Calculated band gap and electron affinity for films with (110) faces

The table lists band gap and electron affinity for 8 films with (110) faces, all calculated with PBE in GPAW.

```json
[
  {"crystal": "Zn3Se2S(110)", "crystal structure": "–", "film": "12 Å, S at the surface", "band gap (eV)": 1.599, "electron affinity (eV)": 4.1},
  {"crystal": "GaP(110)", "crystal structure": "zinc blende", "film": "15.6 Å", "band gap (eV)": 1.221, "electron affinity (eV)": 4.1},
  {"crystal": "Cd7Se2S5(110)", "crystal structure": "–", "film": "15 Å, Se at the surface", "band gap (eV)": 1.230, "electron affinity (eV)": 4.5},
  {"crystal": "CdS(110)", "crystal structure": "zinc blende", "film": "14.6 Å", "band gap (eV)": 1.414, "electron affinity (eV)": 4.6},
  {"crystal": "KTlI2(110)", "crystal structure": "P4/mmm", "film": "6.1 Å", "band gap (eV)": 2.761, "electron affinity (eV)": 2.6},
  {"crystal": "LiCl(110)", "crystal structure": "rock salt", "film": "14.3 Å", "band gap (eV)": 5.166, "electron affinity (eV)": 1.6},
  {"crystal": "HgTe(110)", "crystal structure": "zinc blende", "film": "4.7 Å", "band gap (eV)": 1.284, "electron affinity (eV)": 3.8},
  {"crystal": "Na2BrF(110)", "crystal structure": "P4/mmm", "film": "8.4 Å", "band gap (eV)": 4.407, "electron affinity (eV)": 2.1}
]
```

At the top of the range in band gap stood LiCl(110) with 5.166 eV, and at the bottom GaP(110) with 1.221 eV. On the whole, a larger electron affinity went with a smaller band gap in this table. The comparison of CdS(110) with GaP(110) ran the other way. With 4.6 eV against 4.1 eV, CdS(110) had the larger electron affinity, yet its band gap of 1.414 eV was larger than the 1.221 eV of GaP(110). A mean band gap of 1.414 eV was found for the 3 crystals that contain sulfur, and of 2.968 eV for the others.